The table lists the formation energy and mean nearest-neighbour distance of 12 crystals of space group Imm2, which we calculate with PBE in VASP.

```
crystal     formation energy (eV/atom)  mean nearest-neighbour distance (Å)
Sn3TeSeS                        -0.344                                 2.93
K2La2Sb2O                       -1.295                                 2.82
In7Sb3As3P                      -0.160                                 2.72
In2GeTe2S2                      -0.182                                 2.62
GaIn4As3P2                      -0.246                                 2.58
Si4Ge3Pb3                        0.266                                 2.54
Ga3In2As5                       -0.291                                 2.53
In4BAsP4                        -0.002                                 2.45
NaGaCuS3                        -0.292                                 2.38
Sc4AlIn2N7                      -1.086                                 2.21
TaSi2C3                          0.065                                 1.94
B3AsN2                          -0.213                                 1.67
```

The mean nearest-neighbour distance does not follow the formation energy in any clear way across these crystals. The formation energy spans from -1.295 eV/atom for K2La2Sb2O to 0.266 eV/atom for Si4Ge3Pb3.